Maximum atomic spin moments for a set of crystals that contain copper

For this exercise I calculated the maximum atomic spin moments of 11 crystals that contain copper with PBEsol, running GPAW, and collected the results in the table below. All calculations start from structures relaxed with another method, PBE. Unlike the other columns, the mean atomic mass needs no calculation beyond the formula.

| crystal | structure | mean atomic mass (u) | max. spin moment of an atom (μB) |
|---|---|---|---|
| TaCo2Cu | P4/mmm | 90.59 | 0.00 |
| Ti6CoCu | P-6m2 | 51.21 | 0.00 |
| NiCu2Se3 | P-6m2 | 70.45 | 0.07 |
| CuO2 | Fd-3m | 31.85 | 0.31 |
| CuSO4 | Pmn2_1 | 26.60 | 0.39 |
| Na2CuC2O6 | P2_1/c | 20.87 | 0.57 |
| Ti4CoNiCu2 | P4mm | 54.52 | 0.96 |
| Co5Cu | P-6m2 | 59.70 | 1.66 |
| VCuS2 | P-3m1 | 44.65 | 1.67 |
| MnZnAlCu | P4mm | 52.71 | 2.73 |
| MnCu7Sb4 | Amm2 | 82.23 | 3.04 |

The maximum atomic spin moment and mean atomic mass columns show no clear relation to each other.